The table lists the density and volume per atom of 10 crystals of space group R-3m, calculated with LDA in VASP. It is usual for LDA to underestimate volumes slightly, which makes the densities slightly too high.

```
crystal  density (g/cm³)  volume per atom (Å³)
PtIr                22.4                 14.35
Pt5Ir3              22.3                 14.47
Nb3Ir5              17.3                 14.90
AgAu                15.5                 16.33
CaIrN2               9.7                 11.12
CuO                  7.5                  8.78
LaAgS2               6.1                 21.19
MnO                  6.0                  9.89
SiGe3                4.7                 21.50
NaTiO2               4.3                  9.96
```

The volume per atom ranges from 8.78 Å³ for CuO to 21.50 Å³ for SiGe3. No clear relation between volume per atom and density is apparent in this table. Dividing the mean atomic mass (in u) by the volume per atom (in Å³) and multiplying by 1.6605 yields the density in g/cm³. Separating the 3 crystals that contain oxygen from the others gives mean volumes per atom of 9.54 Å³ and 16.27 Å³, respectively.